The band gaps shown below were not measured but calculated, with r2SCAN+rVV10 in VASP 6.6.1, for 12 crystals of two elements. The structures used here were not relaxed with the same method but had been relaxed beforehand with PBE+D3(BJ). One column needs no calculation at all: the mean atomic mass comes straight from the formula of each crystal.

```
crystal            band gap (eV)  mean atomic mass (u)
CoS (P4/nmm)                 0.0                  45.5
CdI2 (P-3m1)                 2.5                 122.1
HgF2 (rutile)                1.8                  79.5
MnS2 (P-1)                   0.2                  39.7
MoSe2 (R3m)                  0.8                  84.6
MgI2 (R-3m)                  3.8                  92.7
AuO2 (Cmcm)                  0.0                  76.3
HgO (Pnma)                   1.3                 108.3
CuSe (P4/nmm)                0.0                  71.3
MgI2 (CdI2 type)             4.1                  92.7
ZnO (wurtzite)               1.1                  40.7
TiSe2 (CdI2 type)            0.0                  68.6
```

There is a clear trend between the mean atomic mass and the band gap. On the whole, the crystals with a higher mean atomic mass also show a larger band gap. The comparison of AuO2 with ZnO goes against the trend. Although AuO2 has the higher mean atomic mass of the two, 76.3 u rather than 40.7 u, its band gap is smaller: 0.0 eV against 1.1 eV. A second exception comes from CuSe and MnS2. Of the two, CuSe has the higher mean atomic mass, 71.3 u against 39.7 u, yet its band gap of 0.0 eV is smaller than the 0.2 eV of MnS2. The mean band gap is 3.5 eV for the 3 crystals that contain iodine and 0.6 eV for the crystals that remain.